# Formation energy, bulk modulus, maximum zone-centre phonon frequency without LO shift and Young's modulus of crystals that contain phosphorus

For 10 crystals that contain phosphorus we calculated the formation energy, bulk modulus, maximum zone-centre phonon frequency without LO shift and Young's modulus with PET-OMat-S, using UPET, and the results are collected in the following table.

\begin{tabular}{lrrrr}
\hline
crystal & formation energy (eV/atom) & bulk modulus (GPa) & max. phonon at Γ, no LO shift (cm⁻¹) & Young's modulus (GPa) \\
\hline
Ta2Nb3P5 (P-6m2) & -0.9633 & 190.62 & 401.3 & 296.07 \\
TaNbAsP (Imm2) & -0.7673 & 181.48 & 366.5 & 253.75 \\
Sc2AlP3 (Immm) & -1.0379 & 93.45 & 337.9 & 144.63 \\
GdYP2 (R-3m) & -1.6382 & 79.27 & 292.1 & 126.38 \\
Al6AsP5 (Pmm2) & -0.6013 & 79.90 & 451.6 & 115.40 \\
Ga2InSbP2 (I-4m2) & -0.2188 & 56.32 & 315.2 & 83.51 \\
Ga2In3As2P3 (R3m) & -0.2624 & 58.31 & 346.9 & 82.44 \\
In5As2P3 (I-4m2) & -0.2268 & 53.78 & 305.4 & 73.71 \\
In4CdP4Se (R3m) & -0.2974 & 55.22 & 312.4 & 70.39 \\
Mg3Cu3P4 (P-43m) & -0.1918 & 75.01 & 351.5 & 64.05 \\
\hline
\end{tabular}

On the whole, the Young's modulus goes down as the formation energy goes up: where the formation energy is higher, the Young's modulus tends to be lower. Not every pair fits. Ga2InSbP2 has a formation energy of -0.2188 eV/atom and In4CdP4Se one of -0.2974 eV/atom, so the formation energy of Ga2InSbP2 is higher, but the Young's modulus of Ga2InSbP2 is higher: 83.51 GPa, compared with 70.39 GPa for In4CdP4Se. If we split the table, the 4 crystals that contain indium come to a mean formation energy of -0.2514 eV/atom, compared with -0.8666 eV/atom for the others. Of the crystals in the table, Mg3Cu3P4 has the highest formation energy, at -0.1918 eV/atom, and GdYP2 has the lowest formation energy, at -1.6382 eV/atom.